**Crystals of space group Pa-3: longitudinal speed of sound and bulk modulus**

This table covers 12 crystals of space group Pa-3. Its columns give the longitudinal speed of sound and bulk modulus. The numbers come from PBEsol calculations run in VASP.

| crystal | longitudinal speed of sound (km/s) | bulk modulus (GPa) |
|---|---|---|
| NiTe2 | 4.23 | 93.63 |
| PdP2 | 6.88 | 161.13 |
| AlSb | 4.50 | 53.89 |
| CuSe2 | 4.26 | 79.28 |
| NiAs2 | 5.41 | 133.71 |
| InAs | 3.84 | 55.06 |
| GaP | 5.91 | 81.44 |
| RuSe2 | 6.00 | 161.19 |
| RhTe2 | 4.61 | 113.66 |
| CdTe2 | 3.13 | 46.15 |
| NiP2 | 7.71 | 165.25 |
| OsSe2 | 5.52 | 181.84 |

Which crystal has the highest bulk modulus? The answer is OsSe2, with 181.84 GPa. The lowest bulk modulus is found for CdTe2, with 46.15 GPa. The longitudinal speed of sound and the bulk modulus tend to move together. Where the longitudinal speed of sound is higher, the bulk modulus is usually higher too. A few crystals may not follow this. Take PdP2 and OsSe2 as a counterexample. Their longitudinal speed of sound values are 6.88 km/s and 5.52 km/s. Their bulk modulus values are 161.13 GPa and 181.84 GPa. So PdP2 has the higher longitudinal speed of sound, but its bulk modulus is lower. GaP and RuSe2 make an instructive pair. The longitudinal speed of sound is 5.91 km/s for GaP and 6.00 km/s for RuSe2. The bulk modulus, however, is 81.44 GPa for GaP and 161.19 GPa for RuSe2.